**The work function, density of states near the Fermi level and mean nearest-neighbour distance of films with (110) faces**

We calculated the work function, density of states near the Fermi level and mean nearest-neighbour distance of 10 films with (110) faces using PBEsol as implemented in the unnamed plane-wave code. The table below collects the values.

| crystal | crystal structure | film | work function (eV) | DOS within 0.2 eV of the Fermi level (states/eV per atom) | mean nearest-neighbour distance (Å) |
|---|---|---|---|---|---|
| ZrN(110) | rock salt | 9.7 Å | 2.8 | 0.347 | 2.2002 |
| NbWO2(110) | – | 8 Å, W at the surface | 4.5 | 0.494 | 2.0704 |
| PdSe2(110) | Pa-3 | 9.0 Å | 4.9 | 0.556 | 2.4293 |
| Ti4Al6Rh5Ru5(110) | – | 10 Å, Ti at the surface | 4.8 | 0.652 | 2.5431 |
| AlFe2Rh(110) | – | 8 Å, Rh at the surface | 4.7 | 1.074 | 2.5171 |
| MgTi(110) | CsCl type | 9.4 Å | 3.6 | 1.385 | 2.7533 |
| Ni(110) | fcc | 13.5 Å | 4.6 | 1.728 | 2.3984 |
| Ac3Y2(110) | – | 10 Å, Y at the surface | 3.1 | 1.878 | 3.5761 |
| Ac3La2(110) | – | 10 Å, La at the surface | 3.0 | 1.919 | 3.6386 |
| Pd(110) | fcc | 11.0 Å | 4.9 | 2.180 | 2.6822 |

In this table, the mean nearest-neighbour distance and the work function showed no clear relation to each other.